Calculated minimum direct gaps for crystals of three elements

We look at 9 crystals of three elements in this table. The minimum direct gaps were calculated with LDA, using VASP 6.6.1. We did not relax the structures with the same method. That step was done with PBEsol. The column for mean atomic mass needs no calculation. The formula gives it directly.

| crystal | minimum direct gap (eV) | mean atomic mass (u) |
|---|---|---|
| HfGeTe4 (Cmc2_1) | 0.231 | 127 |
| TaNbSe5 (P2/m) | 0.342 | 96 |
| Hf3SnS8 (I-42m) | 1.119 | 76 |
| Al3As2P (I-4m2) | 1.718 | 44 |
| Ta2Cd2O7 (Fd-3m) | 2.324 | 64 |
| ScAlO3 (I4/mcm) | 2.681 | 24 |
| ZrHfO4 (Cmmm) | 3.621 | 56 |
| La4Y2O9 (R3) | 3.977 | 58 |
| AlBO3 (R-3c) | 5.812 | 17 |

The minimum direct gap and the mean atomic mass mostly move in opposite directions here. Where the minimum direct gap is larger, the mean atomic mass is usually lower. Take La4Y2O9 and Al3As2P. The minimum direct gap of La4Y2O9 is larger, 3.977 eV against 1.718 eV. But its mean atomic mass is higher, 58 u against 44 u.

Of all crystals here, AlBO3 has the largest minimum direct gap: 5.812 eV. HfGeTe4 has the smallest minimum direct gap: 0.231 eV. The 5 crystals that contain oxygen have a mean minimum direct gap of 3.683 eV. For the others the mean is 0.853 eV.